Band gap and electron affinity across films that contain mercury

The table below covers 8 films that contain mercury and gives the band gap and electron affinity of each. r2SCAN+rVV10 calculations in VASP supply every value. The crystal structures come from an earlier relaxation with r2SCAN.

```json
[
  {"crystal": "KHgS(001)", "crystal structure": "C2/m", "film": "7.1 Å", "band gap (eV)": 1.41, "electron affinity (eV)": 1.8},
  {"crystal": "MgBeHgS3(11-20)", "crystal structure": "P3m1", "film": "3.9 Å", "band gap (eV)": 2.84, "electron affinity (eV)": 3.3},
  {"crystal": "MgHg2Te3(100)", "crystal structure": "I-4m2", "film": "9.2 Å", "band gap (eV)": 1.28, "electron affinity (eV)": 4.2},
  {"crystal": "ZnHg2Te3(010)", "crystal structure": "Imm2", "film": "13.8 Å", "band gap (eV)": 0.89, "electron affinity (eV)": 4.3},
  {"crystal": "Hg2TeSe(11-20)", "crystal structure": "R3m", "film": "9.1 Å", "band gap (eV)": 0.87, "electron affinity (eV)": 4.5},
  {"crystal": "Cd2HgTe2S(010)", "crystal structure": "Imm2", "film": "8.9 Å", "band gap (eV)": 1.01, "electron affinity (eV)": 4.5},
  {"crystal": "HgSe(110)", "crystal structure": "zinc blende", "film": "17.4 Å", "band gap (eV)": 0.30, "electron affinity (eV)": 5.2},
  {"crystal": "HgS(110)", "crystal structure": "zinc blende", "film": "16.7 Å", "band gap (eV)": 0.49, "electron affinity (eV)": 5.3}
]
```

In most cases, a crystal whose band gap is larger has a smaller electron affinity. MgBeHgS3(11-20) and KHgS(001) run against this tendency: MgBeHgS3(11-20) has the larger band gap (2.84 eV against 1.41 eV), yet its electron affinity is larger (3.3 eV against 1.8 eV). The electron affinity ranges from 1.8 eV for KHgS(001) to 5.3 eV for HgS(110).